The table below gives the formation energy and net spin moment per atom for 16 crystals of space group C222. All values were obtained from PBEsol calculations carried out in GPAW.

```
crystal        formation energy (eV/atom)  net moment per atom (μB)
Co2NiCu2Ru3                          0.23                     0.312
Fe2TeSe                              0.15                     0.000
In8CdFe                              0.11                     0.167
Fe3CoB4                             -0.42                     0.515
Y2Fe3CoB4                           -0.52                     0.076
Nb2Co2NiPtSi4                       -0.59                     0.057
ZrHfCo2Ni2Si4                       -0.83                     0.103
Zr2HfVS8                            -1.25                     0.080
ZrHfRu2O8                           -2.10                     0.239
TaNb2VO8                            -2.58                     0.182
Ta2NbVO8                            -2.58                     0.293
HfNbV2O8                            -2.70                     0.250
ZrHfV2O8                            -2.85                     0.165
Ti3VO8                              -2.89                     0.081
Hf2NbVO8                            -2.99                     0.167
Zr2HfVO8                            -3.15                     0.083
```

- The net spin moment per atom and the formation energy vary largely independently of one another in the present data.
- A comparison of In8CdFe and ZrHfV2O8 reveals a clear difference in formation energy (0.11 eV/atom and -2.85 eV/atom) despite nearly equal values of the net spin moment per atom (0.167 μB and 0.165 μB).
- Values of the net spin moment per atom span the interval between 0.000 μB, found for Fe2TeSe, and 0.515 μB, found for Fe3CoB4.